# Calculated formation energy, elastic constant C44, density and Debye temperature of crystals of two elements

The following table gathers 9 crystals of two elements, together with their formation energy, elastic constant C44, density and Debye temperature as calculated at the PET-MAD-S 1.6 level in UPET 0.3.1.

\begin{tabular}{lrrrrr}
\hline
crystal & structure & formation energy (eV/atom) & C44 (GPa) & density (g/cm³) & elastic Debye temperature (K) \\
\hline
Si9C & R3m & 0.19 & 58.7 & 2.42 & 628.2 \\
NbMo2 & P-3m1 & -0.05 & 83.7 & 9.58 & 367.2 \\
LiAl & Fd-3m & -0.19 & 58.6 & 1.77 & 604.8 \\
OsS2 & Pa-3 & -0.53 & 104.0 & 9.41 & 505.7 \\
Cu3Pt & Cu3Au type & -0.16 & 100.9 & 12.80 & 343.1 \\
YP & rock salt & -1.89 & 45.0 & 4.33 & 429.8 \\
NaSn3 & Cu3Au type & -0.07 & 18.6 & 6.04 & 185.6 \\
V4N5 & I4/m & -1.16 & 162.1 & 5.60 & 851.1 \\
ZrOs & CsCl type & -0.62 & 56.0 & 13.34 & 304.2 \\
\hline
\end{tabular}

If you plot the Debye temperature against the density, most points follow a falling trend, so a higher density usually means a lower Debye temperature. Contrary to this tendency, NbMo2 has a higher density than NaSn3 (9.58 g/cm³ against 6.04 g/cm³), while its Debye temperature is higher (367.2 K against 185.6 K). The Debye temperature ranges from 185.6 K for NaSn3 up to 851.1 K for V4N5.